# Calculated distance to the site's neighbours, substitution energy and change in volume per atom across antimony-doped crystals that contain selenium

For 11 antimony-doped crystals that contain selenium, the table gives the distance to the site's neighbours, substitution energy and change in volume per atom that GPAW 26.7.0 yields at the PBE+D3(BJ) level.

| crystal | crystal structure | defect | mean distance to neighbours (Å) | substitution energy (eV) | change in volume (%) |
|---|---|---|---|---|---|
| WMoSe4 | C2/m | Sb-doped, cell of 24 atoms | 2.68 | 4.730 | 4.2 |
| Mo2Se3S | P-6m2 | Sb-doped, cell of 36 atoms | 2.66 | 4.405 | 2.3 |
| ZrHf2Se3S3 | P3m1 | Sb-doped, cell of 36 atoms | 2.94 | 3.163 | 0.2 |
| Ga2SeS | P-6m2 | Sb-doped, cell of 32 atoms | 2.64 | 2.145 | 0.6 |
| HfTeSe | P3m1 | Sb-doped, cell of 27 atoms | 2.84 | 2.108 | 0.1 |
| GaSe | R3m | Sb-doped, −1% biaxial strain in the (0001) plane, cell of 28 atoms | 2.58 | 1.988 | −1.2 |
| GaInTeSe | P3m1 | Sb-doped, cell of 32 atoms | 2.63 | 1.078 | −1.1 |
| Bi4Se3 | R-3m | Sb-doped, cell of 28 atoms | 2.93 | 0.349 | −0.6 |
| BiSe | P-3m1 | Sb-doped, cell of 36 atoms | 2.92 | 0.330 | −0.5 |
| Ge2Se3S | P3m1 | Sb-doped, cell of 24 atoms | 2.54 | 0.203 | 1.8 |
| GeSeS | P3m1 | Sb-doped, cell of 27 atoms | 2.62 | 0.184 | 5.9 |

The table places Sb-doped GeSeS at the top in change in volume per atom, with 5.9 %, and Sb-doped GaSe at the bottom, with −1.2 %. In this table, the substitution energy and the change in volume per atom show no clear relation.

The defects are neutral, and their energies refer to atoms exchanged with the pure elements.